For 8 crystals of space group P6_3mc that contain sulfur I calculated the density and volume per atom with SevenNet-0+D3(BJ) in SevenNet 0.13.0. The results are in the table that follows. I derived the mean atomic mass from each formula. It is not an output of the calculations.

```
crystal  mean atomic mass (u)  density (g/cm³)  volume per atom (Å³)
HgS                     116.3            7.416                 26.05
CdS                      72.2            4.743                 25.29
Ga2SeS                   62.6            4.484                 23.19
GaInS2                   62.2            4.308                 23.96
SnS2                     60.9            4.466                 22.66
GaS                      50.9            3.926                 21.52
ZnS                      48.7            4.145                 19.52
MgS                      28.2            2.106                 22.22
```

HgS has the largest volume per atom in the table, at 26.05 Å³, and ZnS the smallest volume per atom, at 19.52 Å³. Sorting the table by mean atomic mass puts most crystals in a similar order by volume per atom, so a higher mean atomic mass usually means a larger volume per atom. Not every crystal fits. Compared with GaInS2, Ga2SeS has a higher mean atomic mass (62.6 u versus 62.2 u) but a smaller volume per atom (23.19 Å³ versus 23.96 Å³).